### Surface energy, minimum direct gap, electron affinity and ionisation energy of films with (11-20) faces that contain sulfur: Calculated Values

This table covers 9 films with (11-20) faces that contain sulfur. Their surface energy, minimum direct gap, electron affinity and ionisation energy come from PBEsol calculations run in GPAW with local orbitals.

```
crystal         crystal structure    film  surface energy (J/m²)  minimum direct gap (eV)  electron affinity (eV)  ionisation energy (eV)
GeSnSeS(11-20)                R3m   8.0 Å                   0.39                      0.8                   3.882                    4.64
Sn2SeS(11-20)                R-3m   4.1 Å                   0.30                      1.4                   3.523                    4.74
GeS(11-20)                    R3m  11.3 Å                   0.46                      0.8                   4.027                    4.81
GaCuS2(11-20)                P3m1   5.6 Å                   0.47                      0.8                   4.352                    5.13
CdHgTeS(11-20)               P3m1   4.4 Å                   0.23                      2.0                   3.531                    5.53
Zn3SeS2(11-20)               P3m1   7.7 Å                   0.56                      2.3                   3.670                    5.96
CdS(11-20)               wurtzite   6.2 Å                   0.51                      2.1                   4.085                    6.15
ZnS(11-20)               wurtzite   3.8 Å                   0.51                      3.4                   2.977                    6.34
MgCdS2(11-20)                P3m1   8.2 Å                   0.56                      2.5                   3.986                    6.48
```

Crystals with a higher ionisation energy mostly have a larger minimum direct gap as well. GaCuS2(11-20) and Sn2SeS(11-20) run against this tendency: GaCuS2(11-20) has the higher ionisation energy (5.13 eV against 4.74 eV), yet its minimum direct gap is smaller, 0.8 eV against 1.4 eV.